For each of 7 point defects in crystals that contain antimony, the outward shift of the neighbours, defect formation energy and maximum shift of a host atom were calculated using r2SCAN+D3(BJ) as implemented in the unnamed code, and the results are collected in the following table.

| crystal | crystal structure | defect | mean outward shift of neighbours (Å) | defect formation energy (eV) | max. shift of a host atom (Å) |
|---|---|---|---|---|---|
| KBi2SbO6 | R3 | Bi vacancy (site 1 of 2), cell of 39 atoms | 0.33 | 5.0 | 1.0 |
| LaSb | rock salt | La vacancy, cell of 31 atoms | 0.03 | 3.3 | 0.0 |
| BiSb5Te9 | Cm | Sb vacancy (site 5 of 5), cell of 29 atoms | 0.01 | 1.7 | 0.3 |
| Sb8Se3 | R-3m | Sb vacancy (site 1 of 4), cell of 43 atoms | −0.07 | 1.2 | 0.5 |
| BiSb3Te5Se | R3m | Sb-on-Te antisite (site 3 of 5), cell of 30 atoms | −0.09 | 0.9 | 0.2 |
| BaCaAu2Sb2 | P-3m1 | Au vacancy, cell of 23 atoms | −0.12 | 0.8 | 0.2 |
| BiSb3Te6 | Cm | Te vacancy (next to 2 Bi), cell of 29 atoms | −0.22 | 1.3 | 0.3 |

The outward shift of the neighbours and the defect formation energy are positively correlated in this set, in that a larger outward shift of the neighbours usually goes together with a higher defect formation energy. The Sb-on-Te antisite in BiSb3Te5Se and the Te vacancy in BiSb3Te6 depart from this trend: the Sb-on-Te antisite in BiSb3Te5Se has the larger outward shift of the neighbours (−0.09 Å against −0.22 Å), yet its defect formation energy is lower (0.9 eV against 1.3 eV).

Defect energies are reported for neutral defects, with atoms exchanged with the pure elements.